Computed with LDA (Quantum ESPRESSO): volume per atom and band gap for 6 crystals of space group P4/mmm that contain fluorine. Expect slightly too small volumes from LDA, and correspondingly slightly high densities.

| crystal | volume per atom (Å³) | band gap (eV) |
|---|---|---|
| WO2F | 14.139 | 0.00 |
| CaMgF4 | 11.089 | 6.33 |
| CdNiF4 | 11.003 | 0.00 |
| CdCuF4 | 11.094 | 0.00 |
| BaScO2F | 13.762 | 3.11 |
| CdCoF4 | 10.953 | 0.72 |

I see no consistent link between the band gap and the volume per atom in these data. Mean volume per atom: 11.017 Å³ for the 3 crystals that contain cadmium, 12.997 Å³ for the others.